**Density and volume per atom across crystals of three elements**

This table gathers the density and volume per atom of 9 crystals of three elements, all computed at the SevenNet-0 level with SevenNet.

| crystal | density (g/cm³) | volume per atom (Å³) |
|---|---|---|
| RbNa3F4 (Cmmm) | 3.07 | 15.59 |
| Zn2CdS3 (Cmc2_1) | 4.26 | 22.04 |
| CaZn3F8 (Pm-3m) | 4.64 | 11.57 |
| Ti2SO (Imm2) | 4.65 | 12.83 |
| MnCo2Sb (Heusler) | 9.02 | 13.56 |
| CuAg2Sn (Pmm2) | 9.26 | 17.84 |
| Co2CuSn (Heusler) | 9.48 | 13.14 |
| LiPd2Bi (Heusler) | 10.05 | 17.71 |
| FePd6Sb (P4/mmm) | 10.76 | 15.75 |

Within this set, density and volume per atom vary without an evident link. The relation between these quantities is straightforward: density is the mean atomic mass over the volume per atom. For mass in u and volume in Å³, the conversion to g/cm³ requires a factor of 1.6605. Among these crystals, Zn2CdS3 has the largest volume per atom, at 22.04 Å³, and CaZn3F8 the smallest, at 11.57 Å³.